Calculated net spin moment per atom and density of states near the Fermi level of films with (100) faces that contain oxygen

This table brings together 12 films with (100) faces that contain oxygen and reports their net spin moment per atom and density of states near the Fermi level, which we compute with PBE in SIESTA.

| crystal | crystal structure | film | net moment per atom (μB) | DOS within 0.2 eV of the Fermi level (states/eV per atom) |
|---|---|---|---|---|
| V3Mn3Se2O10(100) | – | 10 Å, Se at the surface | 0.679 | 0.4 |
| V3Mn3S2O10(100) | – | 10 Å, S at the surface | 0.670 | 0.3 |
| VMnO4(100) | – | 10 Å, O at the surface | 0.666 | 0.2 |
| GaCoAgO3(100) | Pmn2_1 | 8.0 Å | 0.503 | 0.4 |
| MoO2(100) | P4_2/mnm | 4.7 Å | 0.439 | 0.7 |
| CrMoO4(100) | Cmmm | 6.5 Å | 0.416 | 0.5 |
| VO2(100) | P4_2/mnm | 11.5 Å | 0.332 | 0.4 |
| CoSbO4(100) | I-4m2 | 7.8 Å | 0.250 | 0.4 |
| VWO4(100) | Cmmm | 6.6 Å | 0.224 | 0.3 |
| TiVO4(100) | Cmmm | 13.0 Å | 0.167 | 0.3 |
| LiLaVO4(100) | P4/nmm | 3.8 Å | 0.143 | 0.3 |
| TiTaO4(100) | I-4m2 | 7.9 Å | 0.062 | 0.4 |

The net spin moment per atom varies from crystal to crystal without any evident link to the density of states near the Fermi level.